The table below lists the lattice parameter c, minimum direct gap, mean nearest-neighbour distance and density of 6 crystals of space group R-3m that contain selenium. All values were calculated with MS2 in GPAW.

```
crystal  c (Å)  minimum direct gap (eV)  mean nearest-neighbour distance (Å)  density (g/cm³)
Ge2TeSe  19.79                    0.186                                 2.84              6.2
KLaSe2   22.79                    2.882                                 3.11              4.3
RbLaSe2  23.82                    2.865                                 3.15              4.7
NaLaSe2  20.63                    2.895                                 3.03              4.7
Pb2TeSe  21.73                    0.491                                 3.11              8.3
Pb2SeS   20.89                    0.353                                 3.00              8.0
```

Of all crystals in the table, RbLaSe2 has the largest lattice parameter c, at 23.82 Å, and Ge2TeSe the smallest, at 19.79 Å. Crystals with a larger mean nearest-neighbour distance tend to have a larger lattice parameter c as well. Compare NaLaSe2 with Pb2SeS: although NaLaSe2 has the larger mean nearest-neighbour distance, 3.03 Å as opposed to 3.00 Å, its lattice parameter c (20.63 Å) is smaller than that of Pb2SeS (20.89 Å).